# Calculated density and mean nearest-neighbour distance of crystals that contain aluminium

This table collects calculated density and mean nearest-neighbour distance for 12 crystals that contain aluminium, obtained with PBEsol in Quantum ESPRESSO 7.5. The mean atomic mass requires no calculation beyond the formula itself.

| crystal | structure | density (g/cm³) | mean nearest-neighbour distance (Å) | mean atomic mass (u) |
|---|---|---|---|---|
| V2AlGaO8 | P-1 | 4.8 | 1.79 | 27.22 |
| GaAlP2 | Cm | 3.2 | 2.36 | 39.66 |
| YAlGa2N4 | Pm | 5.1 | 1.94 | 38.92 |
| AlHgSbS | R3m | 5.8 | 2.45 | 95.35 |
| Al8Cu3Ru | C2 | 4.8 | 2.48 | 42.30 |
| Al2Ge3 | Fmmm | 5.2 | 2.82 | 54.37 |
| AlGaIn2N4 | R3m | 6.1 | 1.99 | 47.80 |
| Al6Se7 | P2_1/m | 4.4 | 2.53 | 54.98 |
| Ti2Al2Cu2PtRh | P-4m2 | 8.6 | 2.61 | 71.85 |
| ScAlGeO | R-3m | 4.2 | 2.12 | 40.14 |
| CaLiAlAu | F-43m | 6.2 | 2.86 | 67.74 |
| AlH3 | R-3c | 1.6 | 1.72 | 7.50 |

Most crystals with a higher mean atomic mass also show a higher density, although the pattern is not strict. Compare Al6Se7 and YAlGa2N4: the mean atomic mass is 54.98 u for Al6Se7 and 38.92 u for YAlGa2N4, yet the density of Al6Se7, 4.4 g/cm³, is lower than that of YAlGa2N4, 5.1 g/cm³. Although Al6Se7 has heavier atoms than YAlGa2N4, its density is lower. Its volume per atom of 20.63 Å³, compared with 12.58 Å³ for YAlGa2N4, accounts for this, as density equals mean atomic mass over volume per atom. The highest density in the table belongs to Ti2Al2Cu2PtRh (8.6 g/cm³), the lowest to AlH3 (1.6 g/cm³).